Calculated band gaps of crystals that contain aluminium

The table below lists the band gaps of 12 crystals that contain aluminium, calculated with B3LYP in VASP. The structures used here come from an earlier relaxation with r2SCAN, a different method. Mean atomic masses were taken from the formulas, not from the calculations.

<table>
<tr><th>crystal</th><th>structure</th><th>mean atomic mass (u)</th><th>band gap (eV)</th></tr>
<tr><td>Ba2TaAlO6</td><td>Fm-3m</td><td>57.9</td><td>5.462</td></tr>
<tr><td>InAlN2</td><td>P2/m</td><td>42.5</td><td>3.291</td></tr>
<tr><td>AlIn4AsP4</td><td>Cm</td><td>68.5</td><td>1.800</td></tr>
<tr><td>AlGa4AsP4</td><td>Cm</td><td>50.5</td><td>2.781</td></tr>
<tr><td>ScAlN2</td><td>Cm</td><td>25.0</td><td>2.148</td></tr>
<tr><td>Al2AsP</td><td>Cm</td><td>40.0</td><td>2.736</td></tr>
<tr><td>Al5InN6</td><td>P3m1</td><td>27.8</td><td>3.106</td></tr>
<tr><td>TaNbAl2O8</td><td>C2</td><td>38.0</td><td>4.635</td></tr>
<tr><td>Y2Sc2AlInN6</td><td>P2/m</td><td>41.1</td><td>2.295</td></tr>
<tr><td>Sc3Al3In2N8</td><td>Cm</td><td>34.8</td><td>3.477</td></tr>
<tr><td>ScAlTl2F8</td><td>I4/mmm</td><td>52.7</td><td>6.055</td></tr>
<tr><td>AlTlF4</td><td>P4/mmm</td><td>51.2</td><td>5.921</td></tr>
</table>

ScAlTl2F8 has the largest band gap, 6.055 eV, and AlIn4AsP4 the smallest, 1.800 eV. In this table, band gap and mean atomic mass show no clear relation. Take the 3 crystals that contain phosphorus. Their mean band gap is 2.439 eV, against 4.043 eV for the others.